Calculated density and volume per atom for crystals that contain tin

I calculated the density and volume per atom of 12 crystals that contain tin with HSE06, using the unnamed plane-wave code, and the table lists the results. I did not calculate the mean atomic mass: it follows from the formula alone.

\begin{tabular}{lrrrr}
\hline
crystal & structure & mean atomic mass (u) & density (g/cm³) & volume per atom (Å³) \\
\hline
Pd3Sn & Cu3Au type & 109 & 11.36 & 16.01 \\
Ag2Au6Sn & Imm2 & 168 & 15.44 & 18.12 \\
Ag4Au4Sn & Imm2 & 149 & 13.58 & 18.18 \\
Ag5Sn & R32 & 110 & 9.80 & 18.59 \\
NiAuSn2 & P-3m1 & 123 & 10.54 & 19.43 \\
AlCu2Sn3 & Fmm2 & 85 & 7.25 & 19.47 \\
InPd4Sn2Sb & I4/mmm & 112 & 9.06 & 20.62 \\
ZnCu2SnSe2S2 & Fmm2 & 67 & 5.08 & 21.77 \\
SiGe4Sn3 & P-43m & 84 & 5.25 & 26.70 \\
SnSb & Pmma & 120 & 7.13 & 28.00 \\
SnSb & Pmna & 120 & 7.13 & 28.00 \\
CdAg2SnTe3S & Cc & 108 & 5.67 & 31.57 \\
\hline
\end{tabular}

Of the crystals listed, CdAg2SnTe3S has the largest volume per atom, 31.57 Å³, and Pd3Sn the smallest, 16.01 Å³. Where one crystal has a higher density than another, its volume per atom is usually smaller.

SnSb (Pmma) has a higher density than ZnCu2SnSe2S2 (7.13 g/cm³ against 5.08 g/cm³), yet its volume per atom is larger: 28.00 Å³ against 21.77 Å³. Although each atom of SnSb (Pmma) takes up more room than in ZnCu2SnSe2S2, the mean atomic mass of SnSb (Pmma) is 120 u against 67 u. That is why SnSb (Pmma) is the denser crystal. The density hardly differs between AlCu2Sn3 (7.25 g/cm³) and SnSb (Pmna) (7.13 g/cm³), yet the volume per atom does: 19.47 Å³ against 28.00 Å³. The 3 crystals that contain gold have a mean volume per atom of 18.58 Å³. The others average 23.41 Å³.